Crystals that contain copper, calculated elastic constant C13, bulk modulus, elastic constant C44 and elastic constant C33

Below are the elastic constant C13, bulk modulus, elastic constant C44 and elastic constant C33 of 9 crystals that contain copper, as calculated using PBEsol in the unnamed plane-wave code.

```
crystal             C13 (GPa)  bulk modulus (GPa)  C44 (GPa)  C33 (GPa)
CoNiCu (P3m1)             115                 209      78.18        378
Cu2AgIr (P3m1)            115                 195      44.36        293
AlGaCu2O4 (P-3m1)         103                 175      34.83        539
MgCu4P2 (P4_2/mnm)         96                 124      53.34        185
AlCuC2O6 (R-3)             60                 110       4.92        124
InCuAg2 (P-6m2)            72                  98      30.23        147
CuGePS (R3m)               50                  88      39.94        178
CaCu2S2 (I4/mmm)           55                  86       1.64        156
Li4CuAuSb2 (R3m)           22                  60      23.88        137
```

- The data suggest that the elastic constant C13 is generally higher for crystals with a higher bulk modulus.
- Compare AlCuC2O6 with InCuAg2: bulk modulus 110 GPa against 98 GPa, elastic constant C13 60 GPa against 72 GPa. Here the higher bulk modulus comes with a lower elastic constant C13, contrary to the tendency.
- The bulk modulus ranges from 60 GPa for Li4CuAuSb2 to 209 GPa for CoNiCu.

The calculations do not indicate which of these crystals can be made. Some have so far been described only on paper.